## Calculated minimum optical phonon frequency and Poisson's ratio of crystals of space group Cm

The table below covers 20 crystals of space group Cm. For each one it gives the minimum optical phonon frequency and Poisson's ratio as I computed them with SevenNet-l3i5+D3(BJ) in SevenNet.

```
crystal	min. optical phonon at Γ (cm⁻¹)	Poisson's ratio
In2Cd3SnO8	46.5	0.4043
MgCd2HgSe4	23.5	0.3820
MgZn3Se4	44.3	0.3656
Al2GaIn3Sb6	28.8	0.3559
AlInSe3	34.4	0.3290
GaIn3Se3S	31.5	0.3257
Bi2Sb2Te3Se3	35.4	0.3205
AlInS3	48.5	0.3166
Ga3In5Te3Se5	15.2	0.3164
GaIn5Se6	30.3	0.3150
Sc2AlGaS6	61.2	0.3127
Al3InO6	119.2	0.3042
Al3Ga5As4P4	59.8	0.3031
Mg3Cd3Se2S4	48.0	0.2956
Ga6TeSe5	43.6	0.2953
Al3In5As4P4	47.6	0.2910
AlInO3	91.3	0.2725
Zr2Se3S	57.4	0.2665
KPH2SeO3	77.3	0.2641
KPTeH2O3	64.8	0.2340
```

In2Cd3SnO8 has the highest Poisson's ratio in the table at 0.4043, and KPTeH2O3 has the lowest Poisson's ratio at 0.2340. The minimum optical phonon frequency and the Poisson's ratio run against each other fairly well: a higher minimum optical phonon frequency mostly means a lower Poisson's ratio, with some exceptions. One case that doesn't fit is In2Cd3SnO8 compared with Ga3In5Te3Se5. The minimum optical phonon frequency of In2Cd3SnO8 is 46.5 cm⁻¹ and that of Ga3In5Te3Se5 is 15.2 cm⁻¹, but the Poisson's ratio of In2Cd3SnO8 (0.4043) is higher than the 0.3164 of Ga3In5Te3Se5.